Table of maximum shift of a host atom, defect formation energy, outward shift of the neighbours and maximum gap near the Fermi level: point defects in crystals that contain lithium

The table below lists the maximum shift of a host atom, defect formation energy, outward shift of the neighbours and maximum gap near the Fermi level of 6 point defects in crystals that contain lithium, all calculated with LDA in SIESTA.

| crystal | crystal structure | defect | max. shift of a host atom (Å) | defect formation energy (eV) | mean outward shift of neighbours (Å) | max. gap near the Fermi level (eV) |
|---|---|---|---|---|---|---|
| Li3ClO | Pm-3m | Cl vacancy, cell of 39 atoms | 0.010 | 5.457 | -0.010 | 2.566 |
| Li3N | P6/mmm | Li vacancy (2-fold site), +1% biaxial strain in the (0001) plane, cell of 31 atoms | 0.050 | 3.263 | 0.046 | 1.140 |
| LiSrH3 | cubic perovskite | Li vacancy, cell of 39 atoms | 0.056 | 3.031 | 0.043 | 1.398 |
| LiAlH4 | I4_1/a | Al-on-Li antisite, cell of 60 atoms | 0.163 | 2.931 | 0.035 | 2.178 |
| LiH | rock salt | H vacancy, cell of 53 atoms | 0.046 | 0.642 | 0.046 | 1.714 |
| LiBr | I4/mmm | Li vacancy, +2% biaxial strain in the (001) plane, cell of 31 atoms | 0.113 | 0.470 | 0.076 | 4.835 |

The outward shift of the neighbours spans from -0.010 Å for the Cl vacancy in Li3ClO up to 0.076 Å for the Li vacancy in LiBr. Crystals with a higher defect formation energy tend to have a smaller outward shift of the neighbours, though not in every case. The trend does not hold for the Li vacancy in Li3N and the Al-on-Li antisite in LiAlH4. The Li vacancy in Li3N has a higher defect formation energy than the Al-on-Li antisite in LiAlH4 (3.263 eV and 2.931 eV). Its outward shift of the neighbours of 0.046 Å is still larger than the 0.035 Å of the Al-on-Li antisite in LiAlH4.

Defect energies are given for neutral defects, with atoms exchanged with the pure elements.